Computed band gap and effective hole mass across crystals of four elements

Here are 19 crystals of four elements, with their band gap and effective hole mass as calculated with LDA (VWN) using FLEUR. The atoms sit where a prior relaxation with r2SCAN placed them. The mean atomic mass is not a result of the calculations. It follows directly from the chemical formula.

```
crystal     structure  band gap (eV)  mean atomic mass (u)  hole mass (mₑ)
La2TiPbO6         R-3            2.0                  62.9             0.8
CaHfAl2O6      P4/mmm            2.1                  36.9             0.8
Rb2AgSbCl6      Fm-3m            1.1                  61.3             0.4
TaAlPb2O6      P4/mmm            1.4                  71.8             0.5
KScTi2O6        Fm-3m            1.1                  27.6             1.1
Y6ScInN8         R-3m            0.3                  50.3             0.6
Zn2SiSnO6          R3            2.4                  37.4             2.1
Na2LaYO4         C2/m            3.8                  42.2             1.5
K4AgAuBi2        C2/m            0.8                 109.9             1.1
Rb2AgBiCl6      Fm-3m            1.6                  70.0             0.4
CaTaNO2        P4/mmm            0.3                  53.4             0.3
Al2InAs2P       I-4m2            1.1                  58.3             0.2
BaHfAl2O6      P4/mmm            2.0                  46.6             2.0
TaPbNO2        P4/mmm            0.4                  86.8             0.3
K2NaRhF6        Fm-3m            1.8                  31.8             5.9
LaYMgO4          I4mm            2.7                  45.2             1.4
Y2ScInN4           Cm            0.9                  49.2             0.6
ZnIn2SnO6          R3            1.2                  51.0             1.9
Pb4Te2SeS        Pmm2            0.3                 149.4             0.1
```

K2NaRhF6 tops the list for effective hole mass with 5.9 mₑ, while Pb4Te2SeS comes last with 0.1 mₑ. As a rule, the effective hole mass falls as the mean atomic mass rises in this table.

K4AgAuBi2 and CaTaNO2 go against this tendency. K4AgAuBi2 has the higher mean atomic mass (109.9 u against 53.4 u), yet its effective hole mass is larger than that of CaTaNO2: 1.1 mₑ compared with 0.3 mₑ. Likewise, the mean atomic mass of ZnIn2SnO6 is higher than that of CaHfAl2O6, 51.0 u compared with 36.9 u, and still its effective hole mass is larger: 1.9 mₑ for ZnIn2SnO6, 0.8 mₑ for CaHfAl2O6. Among the 3 crystals that contain potassium, the mean effective hole mass is 2.7 mₑ. For all the others it is 0.9 mₑ. One known tendency of LDA (VWN) is to give band gaps smaller than measured. Some of these crystals exist only on paper, and calculations of this kind cannot show which of them can be made.